We calculated the density, formation energy and mean nearest-neighbour distance of 7 crystals that contain selenium with SevenNet-l3i5, running SevenNet, and the values are set out in the table below.

| crystal | density (g/cm³) | formation energy (eV/atom) | mean nearest-neighbour distance (Å) |
|---|---|---|---|
| MgH2SeO5 (C2/c) | 3.03 | -1.31 | 1.488 |
| Sr2TeSeO6 (Pm) | 4.78 | -1.92 | 1.981 |
| AlAuSe2 (I-42d) | 6.26 | -0.44 | 2.501 |
| Zn4Se3S (P4/mmm) | 5.87 | -0.42 | 2.584 |
| Cd2Hg2SeS3 (P3m1) | 6.02 | -0.38 | 2.602 |
| Cd2SeS (R3m) | 4.97 | -0.63 | 2.602 |
| Sn2Pb2TeSe2S (P4/mmm) | 6.79 | -0.43 | 2.996 |

In most cases, a crystal with a larger mean nearest-neighbour distance than another also had a higher density. One exception was Cd2SeS: its mean nearest-neighbour distance was larger than that of AlAuSe2 (2.602 Å against 2.501 Å), yet its density, 4.97 g/cm³, was lower than the 6.26 g/cm³ of AlAuSe2.